Crystals of the Cu3Au type that contain platinum: calculated shear modulus, formation energy, Debye temperature and lattice parameter a

Calculations with MACE-MPA-0 in MACE 0.3.16 supply the shear modulus, formation energy, Debye temperature and lattice parameter a of 11 crystals of the Cu3Au type that contain platinum, and the table collects the results.

| crystal | shear modulus (GPa) | formation energy (eV/atom) | elastic Debye temperature (K) | a (Å) |
|---|---|---|---|---|
| CdPt3 | 58.03 | -0.1760 | 238.9 | 4.04 |
| Cu3Pt | 57.35 | -0.1389 | 306.4 | 3.73 |
| AuPt3 | 47.66 | 0.0711 | 205.1 | 4.01 |
| PtW3 | 92.53 | -0.0123 | 290.0 | 3.98 |
| Pd3Pt | 55.96 | -0.0220 | 270.6 | 3.95 |
| Ni3Pt | 92.86 | -0.0629 | 392.2 | 3.66 |
| NbPt3 | 75.61 | -0.4980 | 275.4 | 4.00 |
| VPt3 | 116.23 | -0.4418 | 347.0 | 3.92 |
| PtRu3 | 188.59 | 0.0801 | 491.5 | 3.85 |
| TaPt3 | 67.97 | -0.5410 | 246.0 | 3.99 |
| Al3Pt | 25.83 | -0.4831 | 251.0 | 3.89 |

The two ends of the table in shear modulus are PtRu3, with 188.59 GPa, and Al3Pt, with 25.83 GPa, the former having the highest shear modulus and the latter the lowest shear modulus. The table suggests that the Debye temperature follows the shear modulus in the same direction, so that a higher shear modulus generally goes along with a higher Debye temperature. A counterexample is provided by CdPt3, whose shear modulus of 58.03 GPa is higher than the 55.96 GPa of Pd3Pt, while its Debye temperature (238.9 K) is nevertheless lower than the 270.6 K of Pd3Pt.